Computed density, transverse speed of sound and Young's modulus in crystals of space group Pm-3m

I ran PBEsol calculations in VASP for 11 crystals of space group Pm-3m, and the table gives the resulting density, transverse speed of sound and Young's modulus. The mean atomic mass did not need a calculation and simply followed from the chemical formula.

| crystal | density (g/cm³) | transverse speed of sound (km/s) | mean atomic mass (u) | Young's modulus (GPa) |
|---|---|---|---|---|
| KB6 | 2.32 | 6.6 | 15 | 246 |
| Fe4N | 7.78 | 2.9 | 47 | 170 |
| Y3InP4 | 4.78 | 3.2 | 63 | 123 |
| Ca3ZnSe4 | 4.36 | 2.7 | 63 | 81 |
| Ba3PbF8 | 5.72 | 2.1 | 64 | 67 |
| Na8SO3 | 2.25 | 3.3 | 22 | 60 |
| Ba4Se3S | 4.95 | 2.2 | 102 | 60 |
| K3BrO | 2.55 | 2.3 | 43 | 35 |
| Cs3NaF4 | 4.25 | 1.7 | 62 | 32 |
| Cs4ClF3 | 4.14 | 1.5 | 78 | 23 |
| K4IBr3 | 2.90 | 1.6 | 65 | 19 |

In terms of Young's modulus, KB6 was at the top with 246 GPa and K4IBr3 at the bottom with 19 GPa. Crystals with a higher Young's modulus mostly had a higher transverse speed of sound as well. Ca3ZnSe4 and Na8SO3 did not fit this. The Young's modulus of Ca3ZnSe4 was higher (81 GPa against 60 GPa), but its transverse speed of sound was lower, 2.7 km/s against 3.3 km/s.